### Distance to the site's neighbours and change in volume per atom across vanadium-doped crystals that contain nitrogen

For 8 vanadium-doped crystals that contain nitrogen the table gives distance to the site's neighbours and change in volume per atom, each value calculated at the SevenNet-0 level with SevenNet 0.13.0.

```
crystal   crystal structure                     defect  mean distance to neighbours (Å)  change in volume (%)
CrW2MoN4              P-3m1  V-doped, cell of 32 atoms                             2.22                  -0.9
Ge2SiN4               I-42d  V-doped, cell of 28 atoms                             1.86                   1.9
Si3N4                 I-43d  V-doped, cell of 28 atoms                             1.87                   1.9
NbN                 WC type  V-doped, cell of 36 atoms                             2.22                  -0.7
ZrHfN2                P-6m2  V-doped, cell of 36 atoms                             2.27                  -1.2
TiNbCN                 P3m1  V-doped, cell of 36 atoms                             2.15                  -0.5
Nb2MoN3               P-6m2  V-doped, cell of 24 atoms                             2.19                  -1.3
Si2N2O               Cmc2_1  V-doped, cell of 40 atoms                             1.81                   1.3
```

- If you sort by change in volume per atom, the distances to the site's neighbours tend to drop as you go, so a larger change in volume per atom mostly goes with a smaller distance to the site's neighbours.
- Compare V-doped CrW2MoN4 with V-doped Nb2MoN3. The change in volume per atom is larger for V-doped CrW2MoN4 (-0.9 % against -1.3 %), but the distance to the site's neighbours of V-doped CrW2MoN4 is larger (2.22 Å against 2.19 Å).
- V-doped ZrHfN2 comes out with the largest distance to the site's neighbours in the table, 2.27 Å, while V-doped Si2N2O has the smallest, 1.81 Å.